Results for films with (010) faces that contain oxygen: surface energy and mean nearest-neighbour distance

The following values are calculated, not measured: surface energy and mean nearest-neighbour distance for 10 films with (010) faces that contain oxygen, obtained with PBEsol in VASP.

| crystal | crystal structure | film | surface energy (J/m²) | mean nearest-neighbour distance (Å) |
|---|---|---|---|---|
| NbVO5(010) | Cm | 7.4 Å | 0.5 | 1.7375 |
| SnSiO4(010) | P2_12_12 | 9.8 Å | 1.1 | 1.7670 |
| Ti2N2O(010) | Cmc2_1 | 6.0 Å | 1.4 | 1.7972 |
| Nb2O5(010) | Pmmn | 12.9 Å | 0.7 | 1.8647 |
| Ta2O5(010) | Cmmm | 6.5 Å | 0.8 | 1.9264 |
| TiWO4(010) | Cmmm | 3.4 Å | 1.2 | 1.9264 |
| ScTaO4(010) | P-1 | 5.1 Å | 1.9 | 1.9377 |
| Ir3RuO8(010) | Cmmm | 9.5 Å | 1.7 | 1.9434 |
| ZrHfO4(010) | P2_1/c | 7.3 Å | 1.3 | 2.0030 |
| KAgO2(010) | P2_1/c | 3.7 Å | 0.1 | 2.1193 |

Of the crystals listed, KAgO2(010) has the largest mean nearest-neighbour distance, at 2.1193 Å, while NbVO5(010) has the smallest, at 1.7375 Å. The surface energy and the mean nearest-neighbour distance vary largely independently of each other in these data.